The values below are calculated, not measured. They give the band gaps of 18 crystals that contain silicon, from PBE+D3(BJ) runs in VASP. We did not relax the structures again. They had been relaxed with PBE before. The calculations do not give the mean atomic mass. We obtain it from the formula.

```
crystal            band gap (eV)  mean atomic mass (u)
Si3N4 (P6_3/m)               4.2                 20.04
ZnCdSi (P-6m2)               0.0                 68.62
Si2GeSn3 (Imm2)              0.0                 80.82
SiGe3O8 (P2)                 2.1                 31.16
Al6SiGe (P-6m2)              0.0                 32.83
Si2Ge2SnC (Cm)               0.0                 55.36
MgSiO3 (C2/c)                4.5                 20.08
ZnSiN2 (P2_1/c)              3.0                 30.37
SiO2 (rutile)                5.0                 20.03
In2Si2O7 (Fd-3m)             1.8                 36.16
Si3N4 (I-43d)                4.0                 20.04
Sr2Si (Pnma)                 0.3                 67.78
SiGeO4 (Ima2)                3.9                 27.45
SnSiO4 (I4_1/amd)            1.9                 35.13
SiO2 (P6_222)                5.5                 20.03
AgSiF6 (P-1)                 0.0                 31.24
CaSi2 (R-3m)                 0.0                 32.08
SiGePb2C4 (P-42m)            0.7                 70.39
```

In most cases, a crystal with a larger band gap has a lower mean atomic mass. This is a tendency, not a law. Al6SiGe and SiGePb2C4 are a counterexample. With 0.7 eV against 0.0 eV, SiGePb2C4 has the larger band gap. But its mean atomic mass is higher: 70.39 u, against 32.83 u for Al6SiGe.